Calculations with r2SCAN in the unnamed code have now been completed for 13 point defects in crystals that contain scandium, and the table presents the resulting outward shift of the neighbours and maximum gap near the Fermi level.

```
crystal     crystal structure                                             defect  mean outward shift of neighbours (Å)  max. gap near the Fermi level (eV)
ScInO3               P6_3/mmc                       In vacancy, cell of 29 atoms                                 1.252                               2.902
ScSbTe2Se                   –         Se-on-Sb antisite, sheet, cell of 35 atoms                                 0.264                               0.695
ScAlN2                   C2/m         Al vacancy (site 2 of 2), cell of 23 atoms                                 0.154                               1.417
Sc3Ga2InN6                 Cm         Ga vacancy (site 2 of 2), cell of 23 atoms                                 0.147                               1.930
LuScTa2O8                  C2         Ta vacancy (site 2 of 2), cell of 23 atoms                                 0.142                               2.766
YScAlGaN4                  Pm                 Y-on-Sc antisite, cell of 32 atoms                                 0.123                               2.158
ScGaCu2O4               P-3m1                Sc-on-Cu antisite, cell of 32 atoms                                 0.122                               1.201
Sc5GaN6                 P-3m1          N vacancy (site 3 of 3), cell of 47 atoms                                 0.058                               0.331
Sc3InN4                I4/mmm  In-on-Sc antisite (site 1 of 2), cell of 40 atoms                                 0.053                               1.273
Sc4In3N7                 C2/m  In-on-Sc antisite (site 1 of 2), cell of 28 atoms                                 0.045                               2.038
ScNiSb           half-Heusler                Sb-on-Sc antisite, cell of 48 atoms                                -0.009                               0.340
ScZn3AlO6                 R3m          O vacancy (site 6 of 6), cell of 32 atoms                                -0.071                               1.366
Y2Sc4O9                    R3   Sc-on-Y antisite (7-fold site), cell of 60 atoms                                -0.105                               4.116
```

No clear relation between outward shift of the neighbours and maximum gap near the Fermi level is apparent in this table. The 4 crystals that contain indium have a mean outward shift of the neighbours of 0.374 Å, compared with 0.075 Å for the others. Among all entries, the outward shift of the neighbours is largest for the In vacancy in ScInO3, with 1.252 Å, and smallest for the Sc-on-Y antisite in Y2Sc4O9, with -0.105 Å.